**Comparing substitution energy and distance to the site's neighbours across gold-doped crystals**

We calculated the substitution energy and distance to the site's neighbours of 15 gold-doped crystals with PBE. The calculations were run in VASP. The results are in the table.

```
crystal    crystal structure                                                             defect  substitution energy (eV)  mean distance to neighbours (Å)
LiMg2Pt                 R-3m  Au-doped, +2% biaxial strain in the (111) plane, cell of 32 atoms                      -0.3                             2.80
Pt2MoSi3              Pmc2_1                                         Au-doped, cell of 24 atoms                       1.6                             2.54
SrIr2            cubic Laves                                         Au-doped, cell of 24 atoms                      -0.7                             2.84
LiMgHgPd               F-43m                                         Au-doped, cell of 32 atoms                      -0.3                             2.79
ZrCd2            cubic Laves                                         Au-doped, cell of 24 atoms                      -0.5                             2.82
VInCd2As4                I-4                                         Au-doped, cell of 32 atoms                       0.8                             2.58
Ni2Pd                 I4/mmm                                         Au-doped, cell of 27 atoms                       0.2                             2.67
Pt                       fcc                                         Au-doped, cell of 27 atoms                       0.3                             2.82
MgSn2O3               P2_1/m                                         Au-doped, cell of 24 atoms                       5.7                             2.16
TaRu3             Cu3Au type                                         Au-doped, cell of 32 atoms                       0.0                             2.80
Ag                       fcc                                         Au-doped, cell of 27 atoms                      -0.2                             2.93
Y2NiPtBi2                R3m                                         Au-doped, cell of 24 atoms                       0.1                             2.96
PdSe2                   Pa-3                                         Au-doped, cell of 24 atoms                       0.9                             2.74
AlRu               CsCl type                                         Au-doped, cell of 32 atoms                      -0.2                             2.69
CaCdF4                  R-3m                                         Au-doped, cell of 24 atoms                      10.0                             2.46
```

The distance to the site's neighbours is largest for Au-doped Y2NiPtBi2, at 2.96 Å. It is smallest for Au-doped MgSn2O3, at 2.16 Å. Crystals with a larger distance to the site's neighbours mostly have a lower substitution energy. This is a trend, not a strict rule. The trend does not hold for Au-doped Pt and Au-doped AlRu. Au-doped Pt has a distance to the site's neighbours of 2.82 Å and Au-doped AlRu one of 2.69 Å. Still, the substitution energy of Au-doped Pt is higher: 0.3 eV against -0.2 eV. One more exception is Au-doped Y2NiPtBi2 compared with Au-doped LiMg2Pt. Its distance to the site's neighbours is larger, 2.96 Å against 2.80 Å. Its substitution energy is higher, 0.1 eV against -0.3 eV.